For each of 18 crystals of space group Fm-3m, the table shows the minimum optical phonon frequency and maximum zone-centre phonon frequency without LO shift. These figures were computed with PET-OMat-S, using UPET.

```
crystal    min. optical phonon at Γ (cm⁻¹)  max. phonon at Γ, no LO shift (cm⁻¹)
Ti2Ga6C                            -185.27                                 287.6
K2InCoF6                            -67.11                                 412.9
Sr2MnFeO6                           -27.32                                 613.5
BaSrMn2O6                            32.20                                 515.6
Ga7Mo                                37.27                                 203.2
Cd6Mo                                39.80                                 174.6
Ga6Mo                                46.62                                 242.4
Ca6SiBiN2                            62.78                                 391.7
CdAu3                                71.61                                 121.3
Cu7Ge                                94.02                                 235.2
VCrCl2F6                             95.85                                 483.8
Ni6Cu2C                             102.75                                 656.2
Zn2Ni6C                             104.06                                 657.0
Ba2TaAlO6                           132.95                                 747.3
K2MgZnH6                            140.65                                1293.9
TaNi3                               155.82                                 232.3
Li3Au                               158.96                                 362.8
Li3Cd                               169.18                                 346.2
```

Between the maximum zone-centre phonon frequency without LO shift and the minimum optical phonon frequency, this table shows no clear connection. Li3Cd has the highest minimum optical phonon frequency in the table, 169.18 cm⁻¹. The lowest minimum optical phonon frequency belongs to Ti2Ga6C, at -185.27 cm⁻¹. The mean minimum optical phonon frequency is -33.79 cm⁻¹ for the 3 crystals that contain gallium and 84.41 cm⁻¹ for all others. A negative frequency in this table stands for an imaginary one. It means the structure is not stable in this form.